Each of the 9 crystals with the cubic perovskite structure in this table has its lattice parameter a and Young's modulus given, calculated with PET-OMat-S in UPET 0.3.1.

\begin{tabular}{lrr}
\hline
crystal & a (Å) & Young's modulus (GPa) \\
\hline
CsBaI3 & 6.791 & 9.4 \\
CsSnBr3 & 5.902 & 22.0 \\
NdFeS3 & 4.546 & 57.1 \\
CsMnF3 & 4.397 & 74.2 \\
RbCuF3 & 4.139 & 83.6 \\
KMgF3 & 4.053 & 105.8 \\
NaTaO3 & 3.979 & 275.9 \\
LiTaO3 & 3.960 & 262.3 \\
LaAlO3 & 3.810 & 310.9 \\
\hline
\end{tabular}

Crystals with a larger lattice parameter a mostly have a lower Young's modulus. LiTaO3 and NaTaO3 are one counterexample. The lattice parameter a of NaTaO3 (3.979 Å) is larger than that of LiTaO3 (3.960 Å), but the Young's modulus of NaTaO3 (275.9 GPa) is higher than that of LiTaO3 (262.3 GPa).